The table below lists the calculated shear modulus and mean nearest-neighbour distance of 12 crystals that contain nickel, obtained with r2SCAN in the unnamed plane-wave code.

| crystal | structure | shear modulus (GPa) | mean nearest-neighbour distance (Å) |
|---|---|---|---|
| Mn4Co3Ni | P4/mmm | 109.3 | 2.472 |
| Al2NiPt5 | I4/mmm | 108.6 | 2.704 |
| VNi4Mo | Pmmm | 97.3 | 2.494 |
| CoNiSi4 | P4/mmm | 96.5 | 2.301 |
| NiSi | Pmmn | 78.9 | 2.332 |
| LuNi2 | cubic Laves | 59.5 | 2.618 |
| NiSb | NiAs type | 58.2 | 2.583 |
| AlNi2Mo | Heusler | 51.5 | 2.538 |
| ZnNi2Ge | Heusler | 41.2 | 2.484 |
| MnNiSn | P6_3/mmc | 36.3 | 2.606 |
| Cd3Ni | Cu3Au type | 28.7 | 2.916 |
| NiS | NiAs type | 16.3 | 2.364 |

Comparing shear modulus with mean nearest-neighbour distance row by row, no consistent pattern appears. Reading down the column, Cd3Ni has the largest mean nearest-neighbour distance, 2.916 Å, and CoNiSi4 the smallest, 2.301 Å.